## Computed outward shift of the neighbours, maximum gap near the Fermi level and maximum shift of a host atom for point defects in crystals that contain sulfur

Below are outward shift of the neighbours, maximum gap near the Fermi level and maximum shift of a host atom of 9 point defects in crystals that contain sulfur. The values come from PBE calculations run in GPAW.

```
crystal      crystal structure                                                                 defect  mean outward shift of neighbours (Å)  max. gap near the Fermi level (eV)  max. shift of a host atom (Å)
HfSn2Se2S4                   –                Se-on-S antisite (site 3 of 4), sheet, cell of 27 atoms                                  0.01                               0.684                           0.10
Cd8Te6SeS                 Pmm2                             Te vacancy (site 1 of 3), cell of 31 atoms                                 -0.12                               0.719                           1.12
MoS2                         –                                    Mo vacancy, sheet, cell of 35 atoms                                  0.07                               0.635                           0.08
Ba4In2Te2S5             P4/mbm                                     S-on-Te antisite, cell of 26 atoms                                 -0.06                               2.133                           0.07
ZnS                   wurtzite  S vacancy, −0.5% biaxial strain in the (0001) plane, cell of 35 atoms                                 -0.21                               2.026                           0.52
GeS2                     I-42d                                            S vacancy, cell of 23 atoms                                 -0.34                               1.624                           0.50
WMoS4                        –                                    Mo vacancy, sheet, cell of 35 atoms                                  0.07                               0.645                           0.08
MoTeS                        –                              Te-on-S antisite, sheet, cell of 36 atoms                                  0.04                               1.135                           0.14
NaYS2                     R-3m                                     Y-on-Na antisite, cell of 28 atoms                                 -0.12                               2.045                           0.12
```

The table shows outward shift of the neighbours falling as maximum gap near the Fermi level rises. Crystals with a larger maximum gap near the Fermi level mostly have a smaller outward shift of the neighbours. The tendency does not hold for the S-on-Te antisite in Ba4In2Te2S5 and the S vacancy in GeS2. Despite a larger maximum gap near the Fermi level (2.133 eV against 1.624 eV), the S-on-Te antisite in Ba4In2Te2S5 has a larger outward shift of the neighbours, -0.06 Å against -0.34 Å. Mean maximum gap near the Fermi level: 0.805 eV for the 3 crystals that contain molybdenum, 1.538 eV for the rest. Maximum gap near the Fermi level ranges from 0.635 eV for the Mo vacancy in MoS2 to 2.133 eV for the S-on-Te antisite in Ba4In2Te2S5.